For 8 crystals that contain manganese, the density and maximum atomic spin moment were calculated with LDA+U using SIESTA 5.4.2, and the results are given below. The mean atomic mass is not a calculated result but follows from the formula.

| crystal | structure | density (g/cm³) | mean atomic mass (u) | max. spin moment of an atom (μB) |
|---|---|---|---|---|
| MnSnO4 | Cmmm | 6.21 | 39.6 | 2.9 |
| Ca3MnO4 | C2/m | 4.00 | 29.9 | 4.7 |
| V2Mn2O7 | C2/m | 4.01 | 29.4 | 4.4 |
| ZrMn2SnO6 | R3 | 5.87 | 41.6 | 4.5 |
| CaMnC2O6 | R-3 | 3.36 | 21.5 | 4.6 |
| MnO | R-3m | 5.60 | 35.5 | 4.5 |
| Ba2MnWO6 | Fm-3m | 7.60 | 60.9 | 4.5 |
| RbMnF3 | cubic perovskite | 4.58 | 39.5 | 4.6 |

As a tendency, the density grows with the mean atomic mass across these crystals. Against this tendency, Ca3MnO4 combines a higher mean atomic mass than V2Mn2O7 (29.9 u against 29.4 u) with a density that is lower (4.00 g/cm³ against 4.01 g/cm³). Of all entries, Ba2MnWO6 has the highest density, 7.60 g/cm³, and CaMnC2O6 the lowest, 3.36 g/cm³.